Table of lattice parameter a, minimum optical phonon frequency and band gap: crystals of space group R-3m that contain selenium

Here we compare 6 crystals of space group R-3m that contain selenium by their lattice parameter a, minimum optical phonon frequency and band gap. The values are not measured but calculated, with r2SCAN+rVV10 in VASP. The mean atomic mass needs no calculation of this kind, since it follows from the formula alone.

<table>
<tr><th>crystal</th><th>a (Å)</th><th>mean atomic mass (u)</th><th>min. optical phonon at Γ (cm⁻¹)</th><th>band gap (eV)</th></tr>
<tr><td>Sc2Se3</td><td>3.862</td><td>65</td><td>68.20</td><td>1.510</td></tr>
<tr><td>Bi2Se3</td><td>4.146</td><td>131</td><td>40.25</td><td>0.589</td></tr>
<tr><td>Sb2TeSe2</td><td>4.120</td><td>106</td><td>51.97</td><td>0.554</td></tr>
<tr><td>Sc2Te2Se</td><td>4.002</td><td>85</td><td>53.74</td><td>0.459</td></tr>
<tr><td>Sb2Se3</td><td>4.028</td><td>96</td><td>50.78</td><td>0.146</td></tr>
<tr><td>NbSe2</td><td>3.485</td><td>84</td><td>150.12</td><td>0.000</td></tr>
</table>

Looking down the column for minimum optical phonon frequency, we find the highest value for NbSe2 (150.12 cm⁻¹) and the lowest for Bi2Se3 (40.25 cm⁻¹). On the whole, the minimum optical phonon frequency is lower where the lattice parameter a is larger, though the tendency is not without exceptions. The tendency has exceptions. One is Sb2TeSe2, which has a larger lattice parameter a than Sb2Se3 (4.120 Å against 4.028 Å) but a minimum optical phonon frequency of 51.97 cm⁻¹, higher than the 50.78 cm⁻¹ of Sb2Se3.